Point defects in crystals that contain zirconium: change in volume per atom and density of states near the Fermi level

The table lists the change in volume per atom and density of states near the Fermi level of 21 point defects in crystals that contain zirconium, calculated with PBEsol in VASP 6.6.1.

\begin{tabular}{lrrrr}
\hline
crystal & crystal structure & defect & change in volume (\%) & DOS within 0.4 eV of the Fermi level (states/eV per atom) \\
\hline
ScZr2InN4 & R3m & Cd-doped, cell of 32 atoms & 0.372 & 0.2 \\
ZrCuSiAs & P4/nmm & 12.5\% Ga & 0.225 & 0.2 \\
Zr2HfCN2 & P3m1 & Pb-doped, cell of 24 atoms & 3.420 & 0.2 \\
ZrHf3C2N2 & Pmm2 & 12.5\% O & 0.139 & 0.2 \\
Zr2CN & R-3m & Hf-doped, cell of 28 atoms & -0.293 & 0.2 \\
ZrAl3 & I4/mmm & Ga-doped, cell of 32 atoms & -0.065 & 0.3 \\
Zr3HfN4 & C2/m & 25\% C & 2.068 & 0.3 \\
ZrTiSi2Ge2 & P2 & W-doped, cell of 24 atoms & -2.656 & 0.3 \\
ZrN & rock salt & 12.5\% C & 1.051 & 0.3 \\
ZrWC2 & R-3m & Nb-doped, cell of 28 atoms & -0.911 & 0.3 \\
ZrHfN2 & P4/mmm & F-doped, +1\% biaxial strain in the (001) plane, cell of 32 atoms & 0.731 & 0.3 \\
ZrTaCN & P4/mmm & S-doped, cell of 32 atoms & 2.930 & 0.3 \\
ZrHfTiN3 & P3m1 & C-doped, cell of 24 atoms & 0.692 & 0.3 \\
ZrTa6C7 & R-3m & 16.7\% Mo & -1.108 & 0.3 \\
ZrWN2 & P-6m2 & C-doped, cell of 32 atoms & 0.313 & 0.4 \\
ZrAlMoN3 & I4mm & 6.67\% S & 3.344 & 0.4 \\
ZrMoN2 & P-6m2 & Pb-doped, cell of 36 atoms & 1.868 & 0.4 \\
ZrCu5 & F-43m & Hf-doped, cell of 24 atoms & -0.290 & 0.5 \\
ZrRuP & Pnma & As-doped, cell of 24 atoms & 1.036 & 0.6 \\
Zr2Ag & I4/mmm & 20\% In & 0.440 & 0.9 \\
Zr6AlSn & Pm-3 & Ge-doped, cell of 32 atoms & -0.461 & 1.2 \\
\hline
\end{tabular}

The density of states near the Fermi level and the change in volume per atom show no systematic relation here. A mean change in volume per atom of 1.386 % is found for the 12 crystals that contain nitrogen, and one of -0.421 % for the rest. Of the crystals in the table, Pb-doped Zr2HfCN2 has the largest change in volume per atom (3.420 %) and W-doped ZrTiSi2Ge2 the smallest change in volume per atom (-2.656 %).